Listed here are 13 crystals of three elements with their formation energy and volume per atom. The values were calculated with rev-vdW-DF2, using VASP 6.6.1.

```
crystal    structure  formation energy (eV/atom)  volume per atom (Å³)
ScBN2          P-62m                     −0.9495                10.692
LiGaO2          P4mm                     −1.6753                13.585
NiBrF            R3m                     −1.0210                16.929
NbFeS4            Pm                     −0.8481                17.257
VWS4            Pmmn                     −0.9948                17.480
BaPbO2        Pmc2_1                     −2.0589                19.889
Al2Ge2Se5      P-3m1                     −0.5432                22.033
In3Sb2N         Immm                      0.1636                23.389
BiSCl           Pnma                     −0.8040                25.692
Ga2TeSe        P-6m2                     −0.4179                27.894
SnTeSe        P6_3mc                     −0.0853                28.204
GeSb2Te4         R3m                     −0.1114                31.165
HgPbS2         P-6m2                     −0.1589                32.543
```

As a rule, though not without exceptions, the crystals whose formation energy is higher also have the larger volume per atom. One exception is ScBN2: its formation energy of −0.9495 eV/atom is higher than the −2.0589 eV/atom of BaPbO2, but its volume per atom, 10.692 Å³, is smaller than that of BaPbO2, 19.889 Å³.

In3Sb2N and HgPbS2 also depart from the tendency: In3Sb2N has the higher formation energy (0.1636 eV/atom against −0.1589 eV/atom), yet its volume per atom of 23.389 Å³ is smaller than the 32.543 Å³ of HgPbS2. Averaged over the 3 crystals that contain tellurium, the volume per atom is 29.088 Å³. The remaining crystals average 19.949 Å³. The volume per atom is largest for HgPbS2 and smallest for ScBN2, the two values being 32.543 Å³ and 10.692 Å³.